# Computed values of change in volume per atom and distance to the site's neighbours for point defects in crystals that contain sulfur

The following table gives the calculated change in volume per atom and distance to the site's neighbours of 9 point defects in crystals that contain sulfur. The calculations were carried out with CHGNet 0.3.0 in the chgnet package.

| crystal | crystal structure | defect | change in volume (%) | mean distance to neighbours (Å) |
|---|---|---|---|---|
| Rb2GeS3 | C2/m | 16.7% Br | 7.34 | 3.2279 |
| Co3Pb2S2 | R-3m | 12.5% Al | -2.36 | 2.7351 |
| ZnS | P6_3mc | Rh-doped, cell of 32 atoms | -0.45 | 2.3150 |
| Cd6SeS5 | P3m1 | 6.67% As | 1.04 | 2.6479 |
| AlGaCu2S4 | I-42m | Br-doped, cell of 32 atoms | 2.47 | 2.8403 |
| FeS2 | Pa-3 | 12.5% P | 0.18 | 2.2484 |
| Cd5Se2S3 | R3m | 11.1% Cl | 0.97 | 2.8070 |
| MgIn2S4 | spinel | Br-doped, cell of 28 atoms | 1.68 | 2.9745 |
| In2S3 | R-3c | Si-doped, cell of 30 atoms | -2.22 | 2.3323 |

As a rule, though not without exceptions, the crystals with the larger distances to the site's neighbours are also those with the larger changes in volume per atom. The tendency does not hold for Co3Pb2S2 with 12.5% Al and FeS2 with 12.5% P. Here Co3Pb2S2 with 12.5% Al has the larger distance to the site's neighbours (2.7351 Å, against 2.2484 Å for FeS2 with 12.5% P), but its change in volume per atom, -2.36 %, is smaller than the 0.18 % found for FeS2 with 12.5% P.